The density of states near the Fermi level and degree of spin polarisation near the Fermi level of crystals of two elements

This table brings together 7 crystals of two elements and their density of states near the Fermi level and degree of spin polarisation near the Fermi level. The numbers come from TPSS calculations run in VASP. We did not calculate the mean atomic mass. It is simply worked out from the chemical formula.

```
crystal	DOS within 0.2 eV of the Fermi level (states/eV per atom)	degree of spin polarisation (%)	mean atomic mass (u)
TiCu3 (Cu3Au type)	1.387	31	60
CrB2 (P6/mmm)	0.671	45	25
FePd3 (Cu3Au type)	0.814	51	94
MnPt3 (Cu3Au type)	0.760	21	160
CoCu (Cmmm)	0.817	62	61
Fe3Si (Fm-3m)	0.742	4	49
MnO (wurtzite)	0.070	97	35
```

We looked for a connection between the mean atomic mass and the degree of spin polarisation near the Fermi level in these data, but there is no clear one. No crystal here goes above the degree of spin polarisation near the Fermi level of MnO, which is 97 %, or below that of Fe3Si, which is 4 %.